For 11 films that contain tellurium, the ionisation energy, band gap and electron affinity were calculated with r2SCAN using GPAW. The results are given in the table below. Prior to these calculations, the structures were relaxed with PBE.

```
crystal,crystal structure,film,ionisation energy (eV),band gap (eV),electron affinity (eV)
Tl6TeO6(0001),R-3,3.7 Å,5.55,3.8,1.784
MgCdTe2(11-20),P3m1,4.6 Å,6.07,3.0,3.089
Mg3TeSeS(11-20),P3m1,6.4 Å,5.85,2.9,2.983
CdTe(10-10),wurtzite,16.2 Å,5.57,1.5,4.108
ZnHgTeSe(11-20),R3m,6.6 Å,5.55,1.5,4.085
AlCuTe2(110),I-42d,10.8 Å,5.23,1.2,4.063
InCuTe2(110),I-42d,4.5 Å,4.96,1.1,3.834
GeTe(11-20),R3m,12.7 Å,4.93,0.8,4.104
BaCd2TeC(11-20),P3m1,4.4 Å,3.42,0.8,2.609
Ge2PbTe3(11-20),–,"13 Å, Pb at the surface",4.26,0.7,3.584
ZrGeTe4(110),Cmc2_1,11.5 Å,4.89,0.5,4.340
```

In most cases, a larger band gap was accompanied by a higher ionisation energy. The trend was broken by Tl6TeO6(0001) and Mg3TeSeS(11-20): although the band gap was larger for Tl6TeO6(0001) (3.8 eV) than for Mg3TeSeS(11-20) (2.9 eV), the ionisation energy of Tl6TeO6(0001) was lower, at 5.55 eV against 5.85 eV. Of the crystals in the table, Tl6TeO6(0001) had the largest band gap (3.8 eV) and ZrGeTe4(110) the smallest band gap (0.5 eV). Grouping the crystals showed that the 3 that contain germanium had an average band gap of 0.7 eV, while the remaining ones had an average of 2.0 eV.